Here we present mean nearest-neighbour distance and Young's modulus for 16 crystals of space group Cm, all calculated with r2SCAN+D3(BJ) in the unnamed plane-wave code. Calculations of this kind do not show whether all of these crystals can be made, and some of them exist only on paper.

```
crystal       mean nearest-neighbour distance (Å)  Young's modulus (GPa)
Bi2Te2Se                                   3.0098                     39
Bi2TeSe2                                   2.9261                     41
Bi4TeSe5                                   2.9100                     43
Zr3Se5S                                    2.6410                     59
AsP3Te6                                    2.6293                     43
ZrHf2Se5S                                  2.6267                     59
TiSn2TeSeS4                                2.5458                     47
Hg3BiSbS2Cl8                               2.5355                     30
Ga4Te3S                                    2.4903                     43
Ti3TeS5                                    2.4569                     59
Ga4Te2SeS                                  2.4560                     41
Ga4TeSe2S                                  2.4367                     47
Ga4Se3S                                    2.4056                     50
Ga2SeS                                     2.3762                     52
ScGa2N3                                    1.9612                    194
AsPN2F4                                    1.6067                     18
```

No clear trend links the mean nearest-neighbour distance to the Young's modulus within this table. Among these crystals, Bi2Te2Se has the largest mean nearest-neighbour distance (3.0098 Å) and AsPN2F4 the smallest (1.6067 Å).